Below you'll find maximum atomic spin moment and work function for 11 films that contain oxygen. These are calculated values. I used the unnamed code with r2SCAN.

```
crystal            crystal structure                     film  max. spin moment of an atom (μB)  work function (eV)
Zr13Ti2O10(10-11)                  –  12 Å, Ti at the surface                              0.43               2.950
InMoO4(010)                     Cmmm                    6.8 Å                              0.68               5.126
Nb2Cu3O8(010)                    P-1                    9.6 Å                              0.71               3.440
MgCuO3(0001)                     R-3                   13.7 Å                              0.83               7.675
VO2(100)                        Pnma                    4.6 Å                              0.91               5.802
TiRuO4(010)                     Cmmm                   13.2 Å                              1.12               5.994
Sr2CrO4(001)                  I4/mmm                   12.5 Å                              1.65               2.967
Mg4NiO5(100)                    C2/m                   12.8 Å                              1.66               4.210
CrAg2O2(10-10)                 P-3m1                    5.0 Å                              2.34               4.702
Sr2FeCuSO3(100)               P4/nmm                    5.8 Å                              3.90               3.244
MnZn2CdO4(110)                     –   9 Å, Mn at the surface                              4.09               3.971
```

MnZn2CdO4(110) has the largest maximum atomic spin moment, at 4.09 μB. Zr13Ti2O10(10-11) has the smallest, at 0.43 μB. Sorting by work function doesn't put the maximum atomic spin moments in any clear order.